**Work function and density of states near the Fermi level for a set of films with (11-20) faces**

The table lists 12 films with (11-20) faces with their work function and density of states near the Fermi level, all calculated with PBE in CP2K 2026.2. Structural relaxation was done first, with PBEsol, and the calculations here were run on the resulting structures.

```
crystal            crystal structure    film  work function (eV)  DOS within 0.2 eV of the Fermi level (states/eV per atom)
CoAgSi4(11-20)                  R-3m   7.6 Å                 4.8                                                        0.3
CoNiSbAs(11-20)                 P3m1   5.6 Å                 4.6                                                        0.6
NiCu(11-20)                  WC type   6.2 Å                 4.6                                                        1.0
Nb2CoCuSn2(11-20)               P3m1   8.7 Å                 4.5                                                        0.8
TiWC2(11-20)                    R-3m   6.1 Å                 4.2                                                        0.4
TaP(11-20)                   WC type   9.9 Å                 4.2                                                        0.5
ZrTiN2(11-20)                  P-6m2   9.1 Å                 3.5                                                        0.5
TiNbAlC(11-20)                 P-6m2   7.6 Å                 3.4                                                        0.6
CaGe2(11-20)                  P6_3mc   4.0 Å                 3.3                                                        0.3
SrMn2As2(11-20)                P-3m1   5.9 Å                 3.2                                                        0.6
Y(11-20)                         hcp  10.8 Å                 2.9                                                        1.9
HfNbCN(11-20)                  P-6m2   5.6 Å                 2.8                                                        0.3
```

The work functions do not follow the densities of states near the Fermi level in any clear way in these data. The work function is largest for CoAgSi4(11-20) (4.8 eV) and smallest for HfNbCN(11-20) (2.8 eV).